## Crystals of the CsCl type that contain bismuth: calculated density, formation energy and volume per atom

The table below lists the density, formation energy and volume per atom of 6 crystals of the CsCl type that contain bismuth, calculated with PET-MAD-S 1.6 in UPET.

```
crystal  density (g/cm³)  formation energy (eV/atom)  volume per atom (Å³)
PdBi               12.32                      −0.180                21.250
ThBi               11.95                      −0.719                30.649
TlBi               11.12                       0.113                30.855
PbBi               10.94                       0.106                31.574
GaBi                9.13                       0.265                25.343
LaBi                8.64                      −1.018                33.425
```

There is a general trend for the density to fall as the volume per atom rises, although it does not hold for every crystal. TlBi goes against the trend when set beside GaBi. Its volume per atom is larger, 30.855 Å³ against 25.343 Å³, while its density is higher, 11.12 g/cm³ against 9.13 g/cm³. The larger volume per atom of TlBi is more than made up for by the mass of its atoms. With a mean atomic mass of 206.7 u, against 139.4 u for GaBi, TlBi ends up the denser of the two. The volume per atom ranges from 21.250 Å³ for PdBi to 33.425 Å³ for LaBi.